For each of 16 elemental crystals, the table shows the Young's modulus and elastic constant C44. These figures were computed with PET-OMAD-S, using UPET.

\begin{tabular}{lrr}
\hline
crystal & Young's modulus (GPa) & C44 (GPa) \\
\hline
Si (Pm-3m) & 104 & 17.2 \\
Tl (bcc) & 16 & 13.4 \\
Ge (R-3) & 91 & 41.1 \\
Sn (I4\_1/amd) & 33 & 17.0 \\
As (Pm-3m) & 113 & 32.2 \\
Ba (fcc) & 12 & 9.8 \\
Ag (fcc) & 108 & 53.4 \\
Se (Pm-3m) & 38 & 9.2 \\
Sb (Pm-3m) & 79 & 18.4 \\
La (fcc) & 5 & 1.4 \\
Rh (hcp) & 349 & 104.2 \\
C (I4/mmm) & 925 & 441.2 \\
Te (Pm-3m) & 18 & 1.6 \\
Si (R-3) & 107 & 37.2 \\
Sb (bcc) & 43 & 16.7 \\
Sn (R-3) & 51 & 20.0 \\
\hline
\end{tabular}

The elastic constant C44 mostly follows the Young's modulus. A higher Young's modulus usually comes with a higher elastic constant C44. Compare Si (Pm-3m) with Sn (R-3). With 104 GPa against 51 GPa, Si (Pm-3m) has the higher Young's modulus. Its elastic constant C44, however, is lower, at 17.2 GPa against 20.0 GPa.